Crystals of four elements: density of states near the Fermi level and Fermi velocity

We calculated density of states near the Fermi level and Fermi velocity for 13 crystals of four elements. The runs used r2SCAN in GPAW 26.7.0. Results are in the table. Mean atomic mass is included for reference. It is derived from the formula alone.

```
crystal   structure  DOS within 0.2 eV of the Fermi level (states/eV per atom)  mean atomic mass (u)  mean Fermi velocity (×10⁵ m/s)
IrPbAsP        P3m1                                                      0.381                   126                             6.9
ZrNbSiGe       Pmmm                                                      0.538                    71                             5.6
TaAlCN         P3m1                                                      0.443                    58                             2.7
HfMoSiC         R3m                                                      0.300                    79                             3.6
GaAgTeSe         Cm                                                      0.354                    96                             6.7
TiAlCoCu       Pmm2                                                      0.708                    49                             3.3
TaAlRhRu       P4mm                                                      0.555                   103                             4.5
LuYMgOs       F-43m                                                      0.583                   120                             4.6
LiCdAuSn      F-43m                                                      0.227                   109                            10.9
TiTaCoRu       P4mm                                                      0.490                    97                             3.5
TiAlNiRu       P4mm                                                      0.332                    59                             4.1
ZrWSiC          R3m                                                      0.262                    79                             3.3
CuRuWMo        Pmm2                                                      0.712                   111                             4.2
```

In most cases, a higher Fermi velocity goes with a higher mean atomic mass. ZrNbSiGe and TiTaCoRu go against this. ZrNbSiGe has the higher Fermi velocity (5.6 ×10⁵ m/s against 3.5 ×10⁵ m/s), yet its mean atomic mass is lower: 71 u against 97 u. The Fermi velocity of LiCdAuSn is the highest in the set (10.9 ×10⁵ m/s). The Fermi velocity of TaAlCN is the lowest (2.7 ×10⁵ m/s). The 3 crystals that contain carbon have a mean Fermi velocity of 3.2 ×10⁵ m/s. The others average 5.4 ×10⁵ m/s.